# Poisson's ratio and elastic constant C11 of crystals that contain oxygen

For 15 crystals that contain oxygen, the Poisson's ratio and elastic constant C11 were calculated at the SevenNet-0 level using SevenNet 0.13.0. The results are collected in the following table.

```
crystal	structure	Poisson's ratio	C11 (GPa)
AlGa3O6	R3	0.318	355.23
HfO2	fluorite	0.307	481.90
Zn4CdO5	R3m	0.383	170.90
SrTi2PbO6	I4mm	0.241	255.87
MgCd2NiO4	P3m1	0.396	122.77
Sr2RuPbO6	P4/mmm	0.319	191.47
Hf2Sb2O7	Fd-3m	0.310	268.05
YCuO3	cubic perovskite	0.310	330.16
BaZrO3	cubic perovskite	0.259	283.74
CaSb2O6	Fm-3m	0.241	364.73
BaSrIrO4	I4mm	0.348	146.72
LaTaSiGeO8	I-4m2	0.411	262.67
Ba3SiO	Pm-3m	0.335	66.13
GaHgSn2O6	R3	0.339	224.66
In6IrSi2O8	Fm-3m	0.384	119.58
```

The elastic constant C11 is highest for HfO2 and lowest for Ba3SiO, at 481.90 GPa and 66.13 GPa respectively. Crystals with a higher elastic constant C11 tend to have a lower Poisson's ratio. An exception: LaTaSiGeO8 has a higher elastic constant C11 than Ba3SiO (262.67 GPa and 66.13 GPa), but the Poisson's ratio of LaTaSiGeO8, 0.411, is higher than that of Ba3SiO, 0.335. The 3 crystals that contain silicon have a mean elastic constant C11 of 149.46 GPa. The others have a mean of 266.35 GPa.